# Crystals that contain titanium, calculated density of states near the Fermi level, volume per atom and formation energy

The density of states near the Fermi level, volume per atom and formation energy of 15 crystals that contain titanium were calculated with PBE, using SIESTA, and are given in the table.

```
crystal,structure,DOS within 0.2 eV of the Fermi level (states/eV per atom),volume per atom (Å³),formation energy (eV/atom)
YTiCoNi,Pmc2_1,0.9,16.8,-0.1803
TiAu,CsCl type,1.8,17.3,-0.3080
TiNiSiGe,Pm,0.6,14.6,-0.3682
Hf2TiVSi4,Pmmm,0.6,15.9,-0.3937
Ti2Mo2C3,R3m,0.6,11.5,-0.4071
TiTaAlRh,P4mm,0.7,16.1,-0.4470
ZrTi2NbSi4,Pmmm,0.6,16.0,-0.4881
TiSi2,Fddd,0.4,14.2,-0.5652
LaTiSi2,Pmn2_1,0.7,20.0,-0.5990
Ti6Si2B,P-62m,0.7,14.7,-0.6796
TiSiN2,R-3m,0.1,8.8,-1.1264
HfTiTaNbN4,P2/m,0.4,10.8,-1.5663
ZrTi2Nb2N5,Cm,0.4,10.7,-1.6258
Hf2TiVN4,P2/m,0.4,10.7,-1.7273
Ba2TiRuO6,Amm2,0.4,13.1,-2.5415
```

On the whole, density of states near the Fermi level follows formation energy: the higher the formation energy, the higher the density of states near the Fermi level, with exceptions. Compare TiNiSiGe and LaTiSi2. TiNiSiGe has a higher formation energy (-0.3682 eV/atom vs -0.5990 eV/atom), but its density of states near the Fermi level is lower: 0.6 states/eV per atom vs 0.7 states/eV per atom.